For 12 crystals of three elements, the volume per atom and minimum direct gap were calculated with LDA, using VASP 6.6.1, and are collected in the table. The mean atomic mass was obtained from the formula, not from the calculations.

| crystal | structure | mean atomic mass (u) | volume per atom (Å³) | minimum direct gap (eV) |
|---|---|---|---|---|
| Y3AlO6 | R-3 | 38.97 | 12.512 | 4.581 |
| YInN2 | I4_1/amd | 57.94 | 13.208 | 1.595 |
| LaAlO3 | P-6m2 | 42.78 | 15.994 | 2.156 |
| AlIn3P4 | P3m1 | 61.92 | 23.573 | 1.064 |
| Sn5Se2S8 | P3m1 | 67.20 | 22.393 | 1.081 |
| VInO4 | Cmcm | 38.29 | 13.149 | 3.134 |
| KNO3 | Pnma | 20.22 | 13.931 | 2.726 |
| MgZnTe2 | P3m1 | 86.22 | 29.709 | 1.343 |
| CsSnF3 | cubic perovskite | 61.72 | 19.868 | 1.045 |
| LiMgBi | half-Heusler | 80.08 | 24.711 | 0.648 |
| LuInN2 | P3m1 | 79.45 | 15.386 | 1.135 |
| Tl2ICl | R-3m | 142.78 | 33.709 | 1.539 |

Where the volume per atom is larger, the mean atomic mass is usually higher too. Not all crystals follow this pattern. For AlIn3P4, the volume per atom is 23.573 Å³ and thus larger than the 15.386 Å³ of LuInN2, while the mean atomic mass of AlIn3P4 (61.92 u) is lower than that of LuInN2 (79.45 u). Against the tendency as well, a mean atomic mass of 20.22 u is computed for KNO3, which is lower than the 38.97 u of Y3AlO6, although the volume per atom of KNO3 (13.931 Å³) is larger than that of Y3AlO6 (12.512 Å³).

Measured volumes are usually slightly larger than those from LDA, which leaves the densities slightly too high.